**Computed elastic constant C44 and volume per atom for crystals that contain cobalt**

For 13 crystals that contain cobalt, the elastic constant C44 and volume per atom given here were obtained from SevenNet-l3i5 calculations carried out with SevenNet 0.13.0. Unlike the other columns, the mean atomic mass is derived from the formula rather than calculated.

| crystal | mean atomic mass (u) | C44 (GPa) | volume per atom (Å³) |
|---|---|---|---|
| ZnCoRuSi (F-43m) | 63.4 | 28.11 | 12.33 |
| CoMo2 (fluorite) | 83.6 | 40.79 | 15.82 |
| Cr2CoPb (Heusler) | 92.5 | 48.81 | 15.26 |
| NbVCo3Cu3 (P-4m2) | 63.9 | 49.30 | 12.04 |
| Co2NiMoSi8 (R3m) | 41.4 | 58.48 | 13.54 |
| CoRu2Sn (Heusler) | 94.9 | 69.65 | 14.66 |
| FeCo (CsCl type) | 57.4 | 91.67 | 11.48 |
| Al4CoRhIr2 (P4/mmm) | 81.8 | 100.31 | 13.25 |
| CoCu2Ru (Heusler) | 71.8 | 117.85 | 12.56 |
| Co7Cu (P4/mmm) | 59.5 | 119.55 | 11.01 |
| Co9PdPt2 (P4/mmm) | 85.6 | 125.91 | 12.21 |
| Fe2CoNi (Heusler) | 57.3 | 165.06 | 10.75 |
| Co7Ru (Im-3m) | 64.2 | 167.96 | 11.11 |

There is a general tendency for the volume per atom to be smaller in crystals whose elastic constant C44 is higher. CoRu2Sn and ZnCoRuSi go against this: CoRu2Sn has the higher elastic constant C44 of the two (69.65 GPa against 28.11 GPa), yet its volume per atom is larger (14.66 Å³ against 12.33 Å³).

Of all the crystals in the table, Co7Ru shows the highest elastic constant C44 (167.96 GPa) and ZnCoRuSi the lowest (28.11 GPa). Similar elastic constants C44, 48.81 GPa for Cr2CoPb and 49.30 GPa for NbVCo3Cu3, go here with distinctly different volumes per atom, 15.26 Å³ and 12.04 Å³.